Films that contain scandium compared by band gap, ionisation energy and electron affinity

Collected below are 7 films that contain scandium and their band gap, ionisation energy and electron affinity, each value the result of an RPBE calculation in VASP 6.6.1. These values rest on structures that had already been relaxed with a different method, PBEsol.

```
crystal         crystal structure    film  band gap (eV)  ionisation energy (eV)  electron affinity (eV)
YScO3(100)                   C2/m  17.5 Å            3.9                    5.77                     1.9
ScAlGaN3(010)                Imm2   6.5 Å            2.0                    4.29                     2.3
ScAlO3(11-20)                 R3c  10.1 Å            4.0                    6.47                     2.5
ScAlN2(10-10)                R-3m   3.5 Å            1.7                    4.18                     2.5
Sc3In2N5(010)                Immm   9.1 Å            1.0                    3.85                     2.8
ScAgS2(11-20)                 R3m   7.4 Å            1.7                    5.54                     3.8
Sc2TaNbO8(001)               Immm   3.4 Å            2.1                    6.24                     4.1
```

- Where the ionisation energy is higher, the band gap is mostly larger too.
- ScAgS2(11-20) and ScAlGaN3(010) go against this tendency. ScAgS2(11-20) has the higher ionisation energy (5.54 eV against 4.29 eV), yet its band gap is smaller than that of ScAlGaN3(010): 1.7 eV compared with 2.0 eV.
- ScAlO3(11-20) tops the list for band gap with 4.0 eV, while Sc3In2N5(010) comes last with 1.0 eV.